Below are the minimum optical phonon frequency, elastic constant C11 and formation energy of 12 crystals that contain gallium. Each value was computed with PET-OMat-S+D3(BJ) in UPET 0.3.1.

```
crystal	min. optical phonon at Γ (cm⁻¹)	C11 (GPa)	formation energy (eV/atom)
AlGa2In3Sb6 (P3m1)	19.1	72.1	-0.0305
GaInBiAs (R3m)	30.8	82.8	-0.0425
Ga3AsN4 (P3m1)	35.5	250.5	-0.1706
Al2Ga4Sb3As3 (P3m1)	29.4	107.6	-0.1846
Ga4InSbAs4 (R3m)	32.3	104.5	-0.1960
GaIn2As2P (I-4m2)	52.7	105.9	-0.2013
AlGa2SbAs2 (I-4m2)	56.6	115.3	-0.2375
AlGaIn2As4 (P-4m2)	46.1	109.3	-0.2424
Ga4In3P7 (R3m)	33.8	127.1	-0.2776
Ga2Tl2Se3S (P3m1)	16.8	64.4	-0.3273
Ga2AgSbS5 (P3m1)	11.4	60.0	-0.4673
YScGa2N4 (I-4)	175.5	199.2	-1.0620
```

The elastic constant C11 ranges from 60.0 GPa for Ga2AgSbS5 to 250.5 GPa for Ga3AsN4. In most of the table, where the minimum optical phonon frequency is higher, the elastic constant C11 is higher as well. Compare GaIn2As2P (minimum optical phonon frequency 52.7 cm⁻¹, elastic constant C11 105.9 GPa) with Ga4In3P7 (minimum optical phonon frequency 33.8 cm⁻¹, elastic constant C11 127.1 GPa). The minimum optical phonon frequency is higher for GaIn2As2P, but the elastic constant C11 is lower, contrary to the tendency. A further case is given by AlGa2SbAs2, whose minimum optical phonon frequency is 56.6 cm⁻¹ and thus higher than that of Ga3AsN4 (35.5 cm⁻¹). Its elastic constant C11, however, is lower: 115.3 GPa for AlGa2SbAs2 against 250.5 GPa for Ga3AsN4.